## Band gap, mean nearest-neighbour distance and work function for a set of films with (11-20) faces that contain sulfur: calculated values

Listed below are 8 films with (11-20) faces that contain sulfur together with their band gap, mean nearest-neighbour distance and work function. Each value is the result of an r2SCAN calculation performed in VASP 6.6.1.

```
crystal          crystal structure                   film  band gap (eV)  mean nearest-neighbour distance (Å)  work function (eV)
V2SiS2N2(11-20)              P-6m2                  4.5 Å          0.000                                1.965                5.92
NiS(11-20)                     R3m                 14.1 Å          0.000                                2.208                5.44
CrCuS2(11-20)                  R3m                  3.5 Å          0.000                                2.223                5.08
NaCu4S4(11-20)               P-3m1                  5.6 Å          0.000                                2.231                4.80
Nb2CS(11-20)              P6_3/mmc                  8.2 Å          0.000                                2.243                4.03
Zr2CS(11-20)              P6_3/mmc                  6.8 Å          0.000                                2.321                3.23
NbS(11-20)                 WC type                  6.5 Å          0.000                                2.460                3.97
Ti5Se3S2(11-20)                  –  8 Å, S at the surface          0.000                                2.483                3.51
```

No crystal in the table exceeds the mean nearest-neighbour distance of Ti5Se3S2(11-20), which is 2.483 Å, and none falls below that of V2SiS2N2(11-20), which is 1.965 Å. A larger mean nearest-neighbour distance mostly goes together with a smaller work function in this table. The tendency does not hold for NbS(11-20) and Zr2CS(11-20): with 2.460 Å the mean nearest-neighbour distance of NbS(11-20) is larger than the 2.321 Å of Zr2CS(11-20), while the work function of NbS(11-20), 3.97 eV, is larger than that of Zr2CS(11-20), 3.23 eV.